Computed density of states near the Fermi level, change in volume per atom and substitution energy for a set of tantalum-doped crystals

This table reports calculated density of states near the Fermi level, change in volume per atom and substitution energy for 11 tantalum-doped crystals. All values come from PBEsol calculations performed in the unnamed code.

| crystal | crystal structure | defect | DOS within 0.4 eV of the Fermi level (states/eV per atom) | change in volume (%) | substitution energy (eV) |
|---|---|---|---|---|---|
| Nb3In | Pm-3n | Ta-doped, cell of 32 atoms | 1.3 | 0.02 | 0.142 |
| Nb3Si | Pm-3n | Ta-doped, cell of 32 atoms | 1.1 | 0.01 | 0.146 |
| Nb3Ir | Pm-3n | Ta-doped, cell of 32 atoms | 0.8 | 0.01 | -0.079 |
| NbNi3 | Pmmn | Ta-doped, cell of 32 atoms | 0.7 | -0.01 | -0.208 |
| WMo | C2/m | Ta-doped, cell of 24 atoms | 0.5 | 0.43 | -0.490 |
| TiAl2 | Cmmm | Ta-doped, cell of 36 atoms | 0.5 | 0.10 | 0.493 |
| Ti8C5 | R-3m | Ta-doped, cell of 26 atoms | 0.5 | 0.28 | 0.223 |
| ZrPd7As2 | I4/mmm | Ta-doped, cell of 50 atoms | 0.4 | -0.26 | 1.624 |
| V3CrO8 | Cmmm | Ta-doped, cell of 24 atoms | 0.4 | 3.00 | -1.684 |
| ThSc3As4 | Pm-3m | Ta-doped, cell of 32 atoms | 0.3 | -3.99 | 1.209 |
| LuH2 | fluorite | Ta-doped, cell of 24 atoms | 0.2 | -4.57 | 1.825 |

An inverse relation between change in volume per atom and substitution energy is apparent. Crystals whose change in volume per atom is larger generally have a lower substitution energy, though not in every case. Ta-doped TiAl2 and Ta-doped NbNi3 go against this tendency. Ta-doped TiAl2 has the larger change in volume per atom of the two (0.10 % against -0.01 %). Yet its substitution energy is higher: 0.493 eV against -0.208 eV. Ta-doped LuH2 shows the highest substitution energy in the set, 1.825 eV, while the lowest substitution energy, -1.684 eV, is found for Ta-doped V3CrO8.